The surface energy and mean nearest-neighbour distance shown for these 9 films that contain gallium are calculated values, obtained with SevenNet-0 in SevenNet 0.13.0.

```
crystal	crystal structure	film	surface energy (J/m²)	mean nearest-neighbour distance (Å)
AlGaO3(100)	C2/m	11.8 Å	0.427	1.821
GaTlSe2(100)	I4/mcm	8.0 Å	0.086	2.662
YGaPb(10-10)	P-62m	13.3 Å	0.702	2.935
Ga3InP4(11-20)	P3m1	5.9 Å	0.571	2.373
GaInSbP(11-20)	P3m1	4.2 Å	0.244	2.480
GaFe3(110)	Fm-3m	4.0 Å	1.593	2.452
V2Ga5(100)	P4/mbm	13.5 Å	1.321	2.618
ZrTa2Ga9(100)	C2/m	13.8 Å	0.873	2.677
Ga3Ni2(0001)	P-3m1	4.9 Å	1.099	2.498
```

There is no obvious trend linking mean nearest-neighbour distance to surface energy among these crystals. GaInSbP(11-20) and GaFe3(110) have nearly the same mean nearest-neighbour distance, 2.480 Å and 2.452 Å, yet their surface energies differ clearly: 0.244 J/m² against 1.593 J/m². Across the table, surface energies run from 0.086 J/m² for GaTlSe2(100) to 1.593 J/m² for GaFe3(110).